This page collects calculated values of volume per atom, maximum atomic spin moment and density for 8 crystals of space group Fm-3m. All calculations were carried out in the unnamed code with r2SCAN.

| crystal | volume per atom (Å³) | max. spin moment of an atom (μB) | density (g/cm³) |
|---|---|---|---|
| Ba2TlRuO6 | 14.5 | 1.777 | 7.7 |
| Ti3Ta | 17.4 | 0.987 | 7.7 |
| MnFeNi6 | 11.0 | 3.522 | 8.7 |
| ZrCuF6 | 16.1 | 0.814 | 3.5 |
| MnHg2ReO6 | 12.1 | 3.631 | 10.1 |
| Ca2ScRuO6 | 12.3 | 1.757 | 4.4 |
| Ba2AlOsO6 | 12.4 | 1.348 | 7.9 |
| Ca2GaOsO6 | 11.5 | 1.343 | 6.3 |

Crystals with a larger maximum atomic spin moment tend to have a higher density as well, although the trend is not without exceptions. Ca2ScRuO6 and Ti3Ta run counter to this tendency. Ca2ScRuO6 has the larger maximum atomic spin moment of the two, 1.757 μB against 0.987 μB, but a lower density, 4.4 g/cm³ against 7.7 g/cm³. With maximum atomic spin moments of 1.777 μB and 1.757 μB, Ba2TlRuO6 and Ca2ScRuO6 are nearly alike in this respect, but their densities, 7.7 g/cm³ and 4.4 g/cm³, are clearly apart. Among the crystals listed, MnHg2ReO6 has the largest maximum atomic spin moment, at 3.631 μB, while ZrCuF6 has the smallest, at 0.814 μB.